None of the values in this table are measured. The estimated Vickers hardness, elastic constant C33 and elastic constant C13 of these 12 crystals of three elements come from MACE-MPA-0+D3(BJ) calculations carried out in MACE.

```
crystal   structure  estimated Vickers hardness (GPa)  C33 (GPa)  C13 (GPa)
GaAlSb2       P-4m2                              3.95         78       47.3
GaInSb2        P3m1                              3.23         95       27.1
GaIn4As5        R3m                              3.19        105       36.0
In2AsP          R3m                              3.58        112       41.0
Al4GaAs5        I-4                              5.36        116       72.5
GaAlP2        P-4m2                              6.38        128       75.2
Ga2AsP          R3m                              6.13        149       46.1
Al2AsP          R3m                              5.76        168       61.3
Ga3BP4          R3m                              6.42        190       56.5
GaBP2          P3m1                              7.28        294       82.6
GaAlN2         P3m1                             16.13        371       78.5
SiGe5N8        R-3m                             25.89        517       76.2
```

If we sort the table by estimated Vickers hardness, SiGe5N8 comes out on top with 25.89 GPa and GaIn4As5 at the bottom with 3.19 GPa. In most cases, going to a crystal with a higher estimated Vickers hardness also brings a higher elastic constant C33. A counterexample is GaAlSb2, which has a higher estimated Vickers hardness than GaIn4As5 (3.95 GPa against 3.19 GPa) and still an elastic constant C33 that is lower (78 GPa against 105 GPa). GaAlP2 and Al2AsP likewise do not follow the tendency. With 6.38 GPa, GaAlP2 has the higher estimated Vickers hardness (compared with 5.76 GPa for Al2AsP), but the elastic constant C33 of GaAlP2 is lower, 128 GPa as opposed to 168 GPa. Along Al2AsP 5.76 GPa, Ga2AsP 6.13 GPa, In2AsP 3.58 GPa, where one element moves down its group, the estimated Vickers hardness follows no single direction.